In this section I turn to 9 crystals that contain indium. Their band gaps, as listed below, come from calculations with PW91 that I carried out in FLEUR MaX-R8.1. Before these calculations, I relaxed the structures with a different method, PBE. Unlike the other columns, the mean atomic mass requires no calculation of the kind described here, since it is fixed by the formula.

```
crystal       structure  band gap (eV)  mean atomic mass (u)
SrAlInS4           Ama2          2.700                    51
Al2GaInN4         P-42m          1.785                    37
Sc2Al3InN6         Amm2          0.637                    31
Sc7InN8            P2/m          0.430                    34
Al2In2SbAs2P         Pm          0.281                    73
In3NiAg            P3m1          0.000                   102
In2Fe3             R-3m          0.000                    79
InAs           wurtzite          0.000                    95
CeIn2As2          P-3m1          0.000                   104
```

I find that band gap and mean atomic mass tend to move in opposite directions: where the band gap is larger, the mean atomic mass is usually lower. I note an exception in SrAlInS4 and Sc2Al3InN6. Although SrAlInS4 has a larger band gap (2.700 eV) than Sc2Al3InN6 (0.637 eV), its mean atomic mass of 51 u is higher than the 31 u found for Sc2Al3InN6. Averaged over the 4 crystals that contain aluminium, the band gap is 1.351 eV. For the remaining crystals the mean is 0.086 eV.